Using VASP 6.6.1 at the PBEsol level, the substitution energy, change in volume per atom and distance to the site's neighbours were obtained for 9 zinc-doped crystals. They are listed below.

```
crystal    crystal structure                      defect  substitution energy (eV)  change in volume (%)  mean distance to neighbours (Å)
Al3Ni                   Pmmm  Zn-doped, cell of 32 atoms                    -0.024                -0.584                           2.7255
GaInSbAs                P3m1  Zn-doped, cell of 36 atoms                     0.464                -0.538                           2.5631
HfAl3                 I4/mmm  Zn-doped, cell of 32 atoms                     0.113                -0.263                           2.8661
MgFe2O4             I4_1/amd  Zn-doped, cell of 28 atoms                     2.442                -0.241                           1.9684
AlGa2As2N               Imm2  Zn-doped, cell of 30 atoms                     0.558                -0.222                           2.3629
Al7Te10                  R32  Zn-doped, cell of 34 atoms                     0.590                -0.207                           2.6133
Co2NiSi6               P-3m1  Zn-doped, cell of 36 atoms                     2.771                 1.672                           2.4479
Co4Si3Ge                  R3  Zn-doped, cell of 32 atoms                     2.417                 1.808                           2.5914
AlBSb2                   R3m  Zn-doped, cell of 28 atoms                    -1.809                 1.823                           2.6181
```

At 2.8661 Å, the distance to the site's neighbours of Zn-doped HfAl3 is the largest in the table. That of Zn-doped MgFe2O4, 1.9684 Å, is the smallest. There is a general tendency for the distance to the site's neighbours to decrease as the substitution energy increases. Compare Zn-doped HfAl3 with Zn-doped AlBSb2: the substitution energy is 0.113 eV and -1.809 eV respectively, so Zn-doped HfAl3 has the higher substitution energy, yet its distance to the site's neighbours is larger (2.8661 Å against 2.6181 Å). Likewise, Zn-doped Al7Te10 and Zn-doped GaInSbAs do not follow the pattern. Zn-doped Al7Te10 has the higher substitution energy, 0.590 eV against 0.464 eV. Its distance to the site's neighbours, however, is larger than the one obtained for Zn-doped GaInSbAs: 2.6133 Å compared with 2.5631 Å. A similar substitution energy need not mean a similar distance to the site's neighbours: Zn-doped MgFe2O4 and Zn-doped Co4Si3Ge have substitution energies of 2.442 eV and 2.417 eV but distances to the site's neighbours of 1.9684 Å and 2.5914 Å. Crystals that contain aluminium (5 of them) have an average distance to the site's neighbours of 2.6372 Å, and the others one of 2.3927 Å.